Comparing work function and surface energy among films that contain nickel

Using the unnamed code with PBEsol, the work function and surface energy were calculated for 7 films that contain nickel, and the results are gathered in the table.

```
crystal	crystal structure	film	work function (eV)	surface energy (J/m²)
LuNi4P2(001)	P4_2/mnm	5.3 Å	4.305	2.171
NiAsP(010)	Pca2_1	5.6 Å	4.611	0.917
NiW(110)	P4/mmm	11.2 Å	4.481	3.075
Ni2AsP(010)	C2/m	3.5 Å	4.809	0.794
NiPdSiGe(100)	Pmn2_1	3.4 Å	4.740	1.482
CoNiSi4(11-20)	R-3m	9.4 Å	5.037	1.834
NiSi(100)	Pnma	5.1 Å	4.922	2.396
```

For these crystals, the surface energy and the work function appear to vary independently of each other. The surface energy spans from 0.794 J/m² for Ni2AsP(010) up to 3.075 J/m² for NiW(110).